Crystals that contain cobalt: calculated mean nearest-neighbour distance, bulk modulus and formation energy

Using PET-OMat-S as implemented in UPET, we computed the mean nearest-neighbour distance, bulk modulus and formation energy of 10 crystals that contain cobalt. The table below summarizes these values. The mean atomic mass listed here is fixed by the formula and is therefore not an outcome of the calculations.

```
crystal,mean nearest-neighbour distance (Å),bulk modulus (GPa),mean atomic mass (u),formation energy (eV/atom)
HfCo3C (Pm-3m),2.07,223.07,73,-0.26
Fe3CoNi2P3 (Amm2),2.21,195.88,49,-0.49
CoNi3 (R-3m),2.47,197.50,59,0.00
NbCo4W (F-43m),2.49,226.85,85,-0.06
Ta2Co9Mo (R-3m),2.49,223.34,82,-0.18
Co3Rh (R-3m),2.50,186.58,70,0.07
MnCo2Ni4Pd (Pmm2),2.51,164.24,64,0.00
CoNi2Pt (C2/m),2.52,179.34,93,-0.04
CoNi2Cu3Rh2 (Fmm2),2.54,166.01,72,0.09
CoNi2Pd2 (I4mm),2.56,176.25,78,0.03
```

Among these crystals, NbCo4W has the highest bulk modulus at 226.85 GPa, while MnCo2Ni4Pd has the lowest at 164.24 GPa. The mean nearest-neighbour distance and the bulk modulus largely run against each other, so a larger mean nearest-neighbour distance mostly comes with a lower bulk modulus. The trend does not hold for NbCo4W and Fe3CoNi2P3. Although the mean nearest-neighbour distance of NbCo4W, 2.49 Å, is larger than that of Fe3CoNi2P3, 2.21 Å, its bulk modulus is higher, at 226.85 GPa against 195.88 GPa.